In this experiment 11 crystals of three elements were calculated with PBEsol in VASP 6.6.1, and their mean nearest-neighbour distance and elastic constant C12 are set out below.

| crystal | mean nearest-neighbour distance (Å) | C12 (GPa) |
|---|---|---|
| GeSnO4 (I4_1/a) | 1.8387 | 168.72 |
| Ti2CuAu (P4mm) | 2.6603 | 126.86 |
| InCu2Ag (F-43m) | 2.7004 | 122.92 |
| ZrTiAg (P4/nmm) | 2.8273 | 109.46 |
| Y3InN4 (P4/mmm) | 2.3727 | 79.83 |
| B3PN2 (I-4m2) | 1.6694 | 52.51 |
| CaHF (P4/nmm) | 2.3391 | 48.69 |
| Mg2SnS3 (P-3m1) | 2.6567 | 43.18 |
| SrCd2Bi2 (P-3m1) | 3.0408 | 29.42 |
| Zn2TeSe (P-4m2) | 2.5067 | 27.36 |
| Rb3VO8 (I-42m) | 1.8266 | 22.47 |

Of the crystals in the table, SrCd2Bi2 has the largest mean nearest-neighbour distance, at 3.0408 Å, and B3PN2 the smallest, at 1.6694 Å. Whether the mean nearest-neighbour distance is high or low tells little about the elastic constant C12 of these crystals. The mean nearest-neighbour distance hardly separates InCu2Ag (2.7004 Å) from Mg2SnS3 (2.6567 Å), yet the elastic constant C12 does, at 122.92 GPa and 43.18 GPa.